**Calculated effective electron mass, effective hole mass and band gap of crystals of space group Pmmm**

This table records the effective electron mass, effective hole mass and band gap calculated for 6 crystals of space group Pmmm. SIESTA was used with PBEsol throughout. Structural relaxation had been done beforehand with r2SCAN. No calculation was needed for the mean atomic mass, which followed from the formula.

<table>
<tr><th>crystal</th><th>mean atomic mass (u)</th><th>electron mass (mₑ)</th><th>hole mass (mₑ)</th><th>band gap (eV)</th></tr>
<tr><td>Zr2SiSnO8</td><td>38</td><td>0.49</td><td>2.218</td><td>1.399</td></tr>
<tr><td>Hf2SiSnO8</td><td>53</td><td>0.43</td><td>2.114</td><td>1.806</td></tr>
<tr><td>ZrHfO4</td><td>56</td><td>0.74</td><td>1.957</td><td>3.369</td></tr>
<tr><td>ZrGeO4</td><td>38</td><td>0.27</td><td>2.014</td><td>0.792</td></tr>
<tr><td>SiGe2SnO8</td><td>35</td><td>0.24</td><td>1.437</td><td>1.402</td></tr>
<tr><td>ZrSiO4</td><td>31</td><td>0.62</td><td>2.287</td><td>1.188</td></tr>
</table>

The largest band gap in the table, 3.369 eV, was found for ZrHfO4. The smallest, 0.792 eV, was found for ZrGeO4. In most cases, a larger band gap went with a higher mean atomic mass. One counterexample was SiGe2SnO8, whose band gap of 1.402 eV was larger than that of ZrGeO4, at 0.792 eV. Its mean atomic mass, 35 u, was nevertheless lower than the 38 u found for ZrGeO4.